Point defects in crystals that contain selenium compared by outward shift of the neighbours, maximum shift of a host atom and defect formation energy

Here we compare 11 point defects in crystals that contain selenium by their outward shift of the neighbours, maximum shift of a host atom and defect formation energy. The values are not measured but calculated, with SevenNet-l3i5+D3(BJ) in SevenNet 0.13.0.

```
crystal      crystal structure                                                       defect  mean outward shift of neighbours (Å)  max. shift of a host atom (Å)  defect formation energy (eV)
MoSeS                     P3m1                    S vacancy (site 4 of 4), cell of 35 atoms                                 0.041                           0.08                           3.2
BiSbTe2Se                   P1  Sb-on-Bi antisite (next to 4 Se and 2 Te), cell of 30 atoms                                −0.053                           0.09                           0.3
BiSb3Te4Se2                R3m            Sb-on-Se antisite (6-fold site), cell of 30 atoms                                 0.039                           0.10                           1.1
Sb6Te5Se4                   Cm            Te-on-Se antisite (site 2 of 4), cell of 30 atoms                                 0.094                           0.12                           0.3
W4Se5S3                     Cm                    S vacancy (site 3 of 3), cell of 23 atoms                                 0.022                           0.14                           3.2
BiSe                     P-3m1                   Bi vacancy (site 3 of 3), cell of 35 atoms                                 0.126                           0.17                           1.5
GaIn3Te2Se2               P3m1           In-on-Te antisite (next to 3 Ga), cell of 32 atoms                                −0.194                           0.20                           1.5
Mo2SeS3                   P3m1             S-on-Mo antisite (next to 6 S), cell of 24 atoms                                 0.096                           0.24                           5.6
Cd2TeSe                  P-4m2                                 Cd vacancy, cell of 31 atoms                                −0.361                           0.45                           1.6
SiSe2                     Ibam                          Se-on-Si antisite, cell of 36 atoms                                 0.162                           0.62                           1.1
Sn2SeS3                   P3m1          Sn vacancy (next to 3 S and 3 Se), cell of 23 atoms                                −0.028                           1.05                           2.8
```

Of all the crystals listed, the Se-on-Si antisite in SiSe2 has the largest outward shift of the neighbours (0.162 Å) and the Cd vacancy in Cd2TeSe the smallest (−0.361 Å). In this table, defect formation energy and outward shift of the neighbours show no clear relation to each other. The defect energies are for neutral defects, with atoms exchanged with the pure elements.